Calculations with PET-MAD-S 1.6 in UPET give the volume per atom and density for each of the 19 crystals that contain silicon in the table.

```
crystal     structure  volume per atom (Å³)  density (g/cm³)
CaZn2Si2         Imm2                 17.86             4.22
CaCd3Si        P4/nmm                 22.85             5.89
ZnSiP2          I-42d                 18.94             3.41
ZrSi4C5           I-4                 11.37             3.85
Hf2Si3Ge4C        R3m                 17.83             6.93
BaHfInSi2        Cmmm                 24.05             6.72
SiGe             Iba2                 19.61             4.26
Si9GeSn2         Fmm2                 23.78             3.28
CoRuSi2          P4mm                 11.98             7.49
Y6Tl2SiC        Fm-3m                 26.83             6.08
Si6SnC9          P3m1                 10.64             3.86
SiGe6Sn            Pm                 24.01             5.04
Ti2Si           P-62m                 15.75             4.35
Ti2Si3Ge       C222_1                 14.33             4.88
Zr3HfSi8           Pm                 16.58             5.65
HfSi2GeO8        C2/m                  9.30             6.48
VCo2MoSi2      Pmn2_1                 12.04             7.38
NbWSi4       I4_1/amd                 13.89             7.76
ZrTiSiGe       P2_1/m                 16.84             5.91
```

Sorting the crystals by density leaves the volume per atom without any clear order, so the two appear unrelated in this set. To get the density, divide the mean atomic mass by the volume per atom. If the mass is in u and the volume in Å³, the factor 1.6605 converts the result to g/cm³. With 26.83 Å³, the volume per atom of Y6Tl2SiC is the largest in the table. The volume per atom of HfSi2GeO8, 9.30 Å³, is the smallest.